The volume per atom, formation energy and density of crystals that contain phosphorus from calculation

This table holds calculated volume per atom, formation energy and density for 10 crystals that contain phosphorus. The calculations used SevenNet-0 and were run in SevenNet. Mean atomic masses are taken from the formulas and are not calculated results.

| crystal | structure | mean atomic mass (u) | volume per atom (Å³) | formation energy (eV/atom) | density (g/cm³) |
|---|---|---|---|---|---|
| Li2Zn2PN | R3m | 32 | 13.040 | -0.316 | 4.02 |
| Mg6As3P | R-3m | 40 | 23.584 | -0.513 | 2.83 |
| AlGa2P3 | Cc | 43 | 20.882 | -0.502 | 3.44 |
| Mg2Ge2AsP3 | C2 | 45 | 23.287 | -0.322 | 3.22 |
| MgCd2Cu3P4 | P-42m | 56 | 18.594 | -0.057 | 5.03 |
| Fe4BiP | P4mm | 77 | 13.864 | 0.015 | 9.25 |
| La2PN | P4/nmm | 81 | 23.806 | -1.389 | 5.63 |
| GaInSbP | Pm | 84 | 28.116 | -0.171 | 4.98 |
| Bi4PClO4 | C2/m | 97 | 18.640 | -0.957 | 8.61 |
| In3Sb2P | Imm2 | 103 | 32.988 | -0.122 | 5.19 |

Where the mean atomic mass is higher, the density is mostly higher too. An exception to this is In3Sb2P. Its mean atomic mass (103 u) is higher than that of Fe4BiP (77 u), yet its density (5.19 g/cm³) is lower than the 9.25 g/cm³ of Fe4BiP.

In3Sb2P is the less dense of the two even though its atoms are heavier. They take up more room, 32.988 Å³ per atom against 13.864 Å³ for Fe4BiP, and this is what decides it. The same kind of exception appears when I compare Mg2Ge2AsP3 with Li2Zn2PN. The mean atomic mass of Mg2Ge2AsP3 is 45 u and that of Li2Zn2PN is 32 u, so Mg2Ge2AsP3 has the higher mean atomic mass. Even so, the density of Mg2Ge2AsP3 (3.22 g/cm³) is lower than that of Li2Zn2PN (4.02 g/cm³). More room per atom makes Mg2Ge2AsP3 the less dense crystal. With 23.287 Å³ against 13.040 Å³ for Li2Zn2PN, the volume outweighs the heavier atoms of Mg2Ge2AsP3. In this set, Fe4BiP has the highest density and Mg6As3P the lowest density, with values of 9.25 g/cm³ and 2.83 g/cm³. I split the table into the 3 crystals that contain magnesium and the others. The mean density is 3.69 g/cm³ in the first group and 5.87 g/cm³ in the second.